### Density of states near the Fermi level and Fermi velocity of crystals that contain nitrogen

For 8 crystals that contain nitrogen, we calculated the density of states near the Fermi level and Fermi velocity with LAK, using VASP. The results are collected in the following table. Before these calculations, all structures were relaxed with PBEsol.

| crystal | DOS within 0.2 eV of the Fermi level (states/eV per atom) | mean Fermi velocity (×10⁵ m/s) |
|---|---|---|
| Zr2CN (P4/mmm) | 0.227 | 8.834 |
| TaNbN2 (P3m1) | 0.221 | 3.250 |
| HfTiCN (R3m) | 0.276 | 7.091 |
| GaSbPN (P3m1) | 0.228 | 13.091 |
| WN (NiAs type) | 0.373 | 8.480 |
| VMoN2 (Pmm2) | 0.468 | 3.955 |
| HfNbN2 (P4/mmm) | 0.416 | 8.701 |
| BSbN2 (P3m1) | 0.215 | 4.655 |

Looking at the density of states near the Fermi level column, the values range from 0.215 states/eV per atom for BSbN2 up to 0.468 states/eV per atom for VMoN2. In this table, the Fermi velocity and the density of states near the Fermi level show no clear relation. Zr2CN has a Fermi velocity of 8.834 ×10⁵ m/s and HfNbN2 one of 8.701 ×10⁵ m/s, nearly the same. The density of states near the Fermi level, however, comes out as 0.227 states/eV per atom for Zr2CN and 0.416 states/eV per atom for HfNbN2.